Calculated maximum zone-centre phonon frequency without LO shift, shear modulus and c-axis lattice thermal conductivity at 300 K of crystals of space group P-4m2

We ran PET-MAD-S 1.6 calculations in UPET 0.3.1 for 8 crystals of space group P-4m2. The table shows the resulting maximum zone-centre phonon frequency without LO shift, shear modulus and c-axis lattice thermal conductivity at 300 K.

```
crystal	max. phonon at Γ, no LO shift (cm⁻¹)	shear modulus (GPa)	c-axis lattice thermal conductivity at 300 K (W/(m K))
Cd2SeS	249.90	15	9.44
CdZnS2	313.68	23	11.73
Al2GaInSb4	322.13	25	11.79
Al4AsP3	469.28	46	41.10
Si3Ge	489.58	52	71.67
MgZnO2	544.49	45	31.96
ScInN2	584.89	49	45.47
InBN2	903.31	101	27.77
```

Crystals with a higher shear modulus mostly have a higher maximum zone-centre phonon frequency without LO shift as well. Compare Al4AsP3 and MgZnO2. Al4AsP3 has a higher shear modulus (46 GPa, against 45 GPa for MgZnO2), but a lower maximum zone-centre phonon frequency without LO shift (469.28 cm⁻¹, against 544.49 cm⁻¹). In shear modulus, Cd2SeS sits at the bottom with 15 GPa. InBN2 sits at the top with 101 GPa.